## Nitrogen interstitials in crystals that contain niobium: defect formation energy and density of states near the Fermi level

Below are 12 nitrogen interstitials in crystals that contain niobium with their defect formation energy and density of states near the Fermi level. All values are calculated: PBEsol, run in the unnamed plane-wave code.

| crystal | crystal structure | defect | defect formation energy (eV) | DOS within 0.4 eV of the Fermi level (states/eV per atom) |
|---|---|---|---|---|
| Ta4Nb4CN3 | P3m1 | N interstitial, cell of 49 atoms | -1.620 | 0.42 |
| Nb15In | Pm-3m | N interstitial, cell of 33 atoms | -2.264 | 1.00 |
| Ta2NbC3 | P-3m1 | N interstitial, cell of 25 atoms | 3.914 | 0.31 |
| Ta2NbN3 | P-62c | N interstitial, cell of 37 atoms | 0.792 | 0.10 |
| Nb3CrS6 | P6_322 | N interstitial, cell of 41 atoms | 1.844 | 0.29 |
| Nb | I4/mmm | N interstitial, +1.5% biaxial strain in the (001) plane, cell of 33 atoms | -2.914 | 1.13 |
| NbVC2 | R-3m | N interstitial, cell of 29 atoms | 2.291 | 0.43 |
| TiNbC | P3m1 | N interstitial, cell of 28 atoms | -3.929 | 0.61 |
| Nb4CN2 | I-4m2 | N interstitial, cell of 36 atoms | -1.768 | 0.41 |
| NbW2CN2 | C2 | N interstitial, cell of 25 atoms | 4.292 | 0.27 |
| Nb4C3 | R-3m | N interstitial, cell of 29 atoms | -2.754 | 0.32 |
| NbVN2 | Pmm2 | N interstitial, cell of 33 atoms | 3.048 | 0.20 |

The density of states near the Fermi level ranges from 0.10 states/eV per atom for the N interstitial in Ta2NbN3 to 1.13 states/eV per atom for the N interstitial in Nb. The defect formation energy and the density of states near the Fermi level tend to move in opposite directions here. The N interstitial in Ta2NbC3 and the N interstitial in Ta2NbN3 go against this. The N interstitial in Ta2NbC3 has the higher defect formation energy (3.914 eV against 0.792 eV), yet its density of states near the Fermi level is higher: 0.31 states/eV per atom against 0.10 states/eV per atom.

The defects are neutral, and their energies are for atoms exchanged with the pure elements.